### Survey of change in volume per atom and maximum gap near the Fermi level across point defects in crystals that contain aluminium

The table lists 19 point defects in crystals that contain aluminium with their change in volume per atom and maximum gap near the Fermi level. All values were calculated with LDA in GPAW.

```
crystal     crystal structure                      defect  change in volume (%)  max. gap near the Fermi level (eV)
Al2Ru                    Fddd                      25% Si                  -1.7                                0.48
GaAlAs2                    Cm                    12.5% Si                  -0.1                                0.57
Al2Ga2As3P                 Pm                    8.33% Si                  -0.1                                0.67
Al3BAs4                   R3m  Ga-doped, cell of 32 atoms                   0.0                                0.42
Al3Ga4As7                  Cm  Si-doped, cell of 28 atoms                   0.1                                0.92
AlInAsP                   R3m  Ge-doped, cell of 28 atoms                   0.2                                1.11
AlN               zinc blende                    12.5% Co                   0.4                                1.22
AlCuSe2                 I-42d  Si-doped, cell of 32 atoms                   0.5                                0.58
AlGa2AsP2                P3m1   S-doped, cell of 24 atoms                   0.5                                0.89
AlGaIn2As4               Pmm2  Cd-doped, cell of 32 atoms                   0.9                                0.29
AlGa2InAs4                 Cm  Ge-doped, cell of 32 atoms                   1.0                                0.30
AlP                  wurtzite                    5.56% Sn                   1.2                                1.42
Al4AsP3                  Amm2  Pb-doped, cell of 32 atoms                   2.0                                0.87
AlAs                 wurtzite                    5.56% Pb                   2.0                                0.61
Al2AsP                  P-4m2                      25% Te                   2.5                                1.06
Al3BN4                  P-43m  Co-doped, cell of 32 atoms                   3.4                                1.70
AlInCu2O4                P2/m                    12.5% As                   5.4                                0.27
AlGaIn2O6               P-6m2                     16.7% F                   5.6                                1.11
Al2GaAsP2               I-4m2                      25% Pb                   6.3                                0.45
```

The maximum gap near the Fermi level reaches its maximum for Co-doped Al3BN4 and its minimum for AlInCu2O4 with 12.5% As. The two values are 1.70 eV and 0.27 eV. In this table, the change in volume per atom and the maximum gap near the Fermi level show no clear relation.